### Crystals that contain germanium: calculated band gaps

This table reports calculated band gaps for 8 crystals that contain germanium. The calculations used HSE06@PBE in GPAW 26.7.0. Geometries were taken from a prior relaxation with r2SCAN. The mean atomic mass follows from the formula alone and was not calculated.

```
crystal      structure  mean atomic mass (u)  band gap (eV)
Ge6Te3Se2S        C2/m                  84.0            0.5
GeSnTe2             Cm                 111.6            0.7
SiGe              Imm2                  50.4            1.0
MgGeAs2         Pna2_1                  61.7            1.5
SiGeSn2O8          I-4                  38.8            3.5
Si2GeSn3O12         P2                  37.6            4.3
SiGeSnO6            P1                  35.0            4.9
CsGeF3             R3c                  52.5            5.4
```

Across the table, band gap and mean atomic mass tend to run in opposite directions: crystals with a larger band gap mostly have a lower mean atomic mass. CsGeF3 and SiGeSn2O8 run counter to this trend. The band gap is 5.4 eV for CsGeF3 and 3.5 eV for SiGeSn2O8, whereas the mean atomic mass is 52.5 u and 38.8 u, so that the mean atomic mass of CsGeF3 is higher despite its larger band gap.